Crystals that contain silicon: minimum direct gaps

Calculations with HSE06 in PySCF gave the minimum direct gaps shown here. The set covers 11 crystals that contain silicon. Relaxation of the structures preceded these runs and used PBEsol. Mean atomic mass is a property of the formula, not an output of the calculations.

| crystal | structure | mean atomic mass (u) | minimum direct gap (eV) |
|---|---|---|---|
| SiGe5 | P3m1 | 65 | 0.948 |
| SiSn3 | P-4m2 | 96 | 0.270 |
| GeSiC2 | P3m1 | 31 | 4.230 |
| SiC | P6_3mc | 20 | 4.522 |
| SiGeS4 | I-4 | 38 | 3.650 |
| SiGeO4 | Cmmm | 27 | 4.781 |
| Si3Ge | P-3m1 | 39 | 1.391 |
| ZnSiAs2 | I-42d | 61 | 1.793 |
| Si5Ge | P3m1 | 36 | 2.155 |
| SiSn | P3m1 | 73 | 1.159 |
| Si7Ge | Amm2 | 34 | 1.311 |

The minimum direct gap spans from 0.270 eV for SiSn3 to 4.781 eV for SiGeO4. In most cases, where the mean atomic mass is higher, the minimum direct gap is smaller. The trend fails for SiGeS4 against Si7Ge. Mean atomic mass: 38 u and 34 u. Minimum direct gap: 3.650 eV and 1.311 eV. The minimum direct gap of SiGeS4 is larger despite the higher mean atomic mass.